### Table of maximum atomic spin moment and volume per atom: crystals that contain fluorine

The table collects calculated maximum atomic spin moment and volume per atom for 15 crystals that contain fluorine. The method was PBE+U, and the program VASP. The mean atomic mass needs no calculation of this kind, since it follows from the formula alone.

| crystal | max. spin moment of an atom (μB) | mean atomic mass (u) | volume per atom (Å³) |
|---|---|---|---|
| CsZn3NiF9 (P-6c2) | 1.8 | 39.9 | 19.11 |
| CsMnF3 (cubic perovskite) | 4.7 | 49.0 | 17.02 |
| RbCdCoF6 (Imma) | 3.2 | 41.2 | 16.35 |
| RbCoCuF5 (Imma) | 2.8 | 37.9 | 15.58 |
| In2NiF5 (Cmcm) | 1.8 | 47.9 | 14.93 |
| K2CrNiF7 (Imma) | 2.9 | 29.3 | 14.90 |
| Na2Ni2O3F2 (C2) | 2.0 | 27.7 | 14.89 |
| NaHfMnF7 (Cmcm) | 4.7 | 38.9 | 14.80 |
| TiMnTlF7 (Cmcm) | 4.7 | 44.0 | 14.66 |
| BaFeCoF7 (C2) | 4.4 | 38.5 | 13.87 |
| RbNa2Ni2F7 (I4/mmm) | 1.8 | 31.8 | 13.67 |
| SrVCuF7 (C2) | 1.9 | 33.5 | 13.28 |
| VZnAgF6 (P-31c) | 1.9 | 37.6 | 13.24 |
| V2Cr2O3F9 (C2) | 2.9 | 26.6 | 12.88 |
| Li6CrCuF12 (R-3) | 2.9 | 19.3 | 10.67 |

The largest volume per atom in the table belongs to CsZn3NiF9, at 19.11 Å³, and the smallest to Li6CrCuF12, at 10.67 Å³. By and large, volume per atom and mean atomic mass rise together in this table, with a larger volume per atom usually meaning a higher mean atomic mass. An exception is RbCoCuF5: its volume per atom is larger than that of TiMnTlF7 (15.58 Å³ against 14.66 Å³), yet its mean atomic mass is lower (37.9 u against 44.0 u). The 3 crystals that contain chromium have a mean volume per atom of 12.82 Å³, the others one of 15.12 Å³. Although Na2Ni2O3F2 and TiMnTlF7 are almost alike in volume per atom (14.89 Å³ against 14.66 Å³), they are clearly apart in mean atomic mass, with 27.7 u and 44.0 u.